### A table of crystals of space group Pmm2 that contain arsenic and their band gaps

VASP 6.6.1 was used to compute the band gaps of 10 crystals of space group Pmm2 that contain arsenic with LAK. The table collects the results. A separate method, r2SCAN, was used earlier to relax the crystal structures. The mean atomic mass is not a calculated result. It follows directly from each formula.

| crystal | mean atomic mass (u) | band gap (eV) |
|---|---|---|
| Ga4BiAs3 | 89 | 0.000 |
| CoPdSbAs | 91 | 0.000 |
| AlIn5As4N2 | 77 | 0.000 |
| TaNbAs2 | 106 | 0.000 |
| AlIn5Sb2As4 | 95 | 0.493 |
| In4SbAsP2 | 90 | 0.603 |
| Al5GaSb5As | 74 | 1.281 |
| Al2SbAs | 63 | 1.556 |
| Al5GaSb2As4 | 62 | 1.575 |
| Al5GaAs6 | 55 | 2.112 |

The 6 crystals that contain aluminium have a mean band gap of 1.169 eV. The others average 0.151 eV. In most cases, the crystal with the larger band gap has the lower mean atomic mass. Not every crystal fits. AlIn5Sb2As4 has a larger band gap than Ga4BiAs3, 0.493 eV against 0.000 eV. Yet its mean atomic mass is higher, 95 u against 89 u.